We calculated the density and volume per atom of 9 crystals of space group I4/mmm. The method was SevenNet-l3i5, and the program was SevenNet 0.13.0. The mean atomic mass is given for reference. It is obtained from the formula, not from the calculations.

```
crystal   density (g/cm³)  volume per atom (Å³)  mean atomic mass (u)
Mg4Sb2O              4.35                19.473                    51
Y2ScGaN4             5.54                13.055                    44
Ni3Cu2               9.06                11.110                    61
Sr4Sb2O              4.65                31.097                    87
Ca4Sb2O              3.84                25.936                    60
Ta3NbAl4             9.20                16.784                    93
MnCo5Pt2            12.40                12.383                    92
Au2BC2              10.09                14.116                    86
Sr3Sn2O7             5.74                14.749                    51
```

The volume per atom of Sr4Sb2O is the largest in this set, at 31.097 Å³. At the other end, Ni3Cu2 has a volume per atom of 11.110 Å³. In this table, the density mostly falls as the volume per atom rises. A few crystals may depart from this. An example against the trend is Ta3NbAl4. Its volume per atom of 16.784 Å³ exceeds the 13.055 Å³ of Y2ScGaN4. Its density of 9.20 g/cm³ is nonetheless higher than that of Y2ScGaN4, which is 5.54 g/cm³. Ta3NbAl4 has more volume per atom than Y2ScGaN4 but is still the denser crystal. This follows entirely from its heavier atoms. The mean atomic mass of Ta3NbAl4 is 93 u, while that of Y2ScGaN4 is 44 u. The mean volume per atom is 25.502 Å³ for the 3 crystals that contain antimony. It is 13.700 Å³ for all other crystals listed.